Elastic constant C11 and transverse speed of sound of crystals that contain nitrogen

For 14 crystals that contain nitrogen, the table reports the elastic constant C11 and transverse speed of sound, computed at the MACE-MPA-0 level in MACE. Calculations of this kind do not show whether all of these crystals can be made. Some of them exist only on paper.

```
crystal      structure  C11 (GPa)  transverse speed of sound (km/s)
In4SbAsN2         P3m1         72                              1.45
GaInSbN            R3m         80                              1.85
Mn2NCl           P-4m2        121                              2.17
Sn3N4            I-43d        136                              2.51
Zr2CN4           P-3m1        196                              2.91
HfVN2           P4/mmm        407                              3.22
Al3AsPN           P3m1        127                              3.28
HfNbCrN3          P3m1        427                              3.34
HfNbVN3           I4mm        465                              3.36
VMoN2             R-3m        409                              3.42
HfMo2N3          P-3m1        459                              3.66
Al3Ga3In2N8        P-4        241                              4.16
Sc3In2N5          R-3m        366                              4.21
TiNbN2           P-3m1        569                              4.85
```

Of the crystals listed, TiNbN2 has the highest transverse speed of sound (4.85 km/s) and In4SbAsN2 the lowest (1.45 km/s). In general, a higher elastic constant C11 is accompanied by a higher transverse speed of sound, with some exceptions. One case that departs from this is HfNbCrN3, whose elastic constant C11 of 427 GPa exceeds the 241 GPa of Al3Ga3In2N8, while its transverse speed of sound of 3.34 km/s is lower than the 4.16 km/s of Al3Ga3In2N8. Another exception is found for HfNbVN3 and Sc3In2N5. Of the two, HfNbVN3 has the higher elastic constant C11, at 465 GPa against 366 GPa, while its transverse speed of sound (3.36 km/s) is lower than that of Sc3In2N5 (4.21 km/s). For the 3 crystals that contain niobium, the transverse speed of sound averages 3.85 km/s. The other crystals average 2.99 km/s.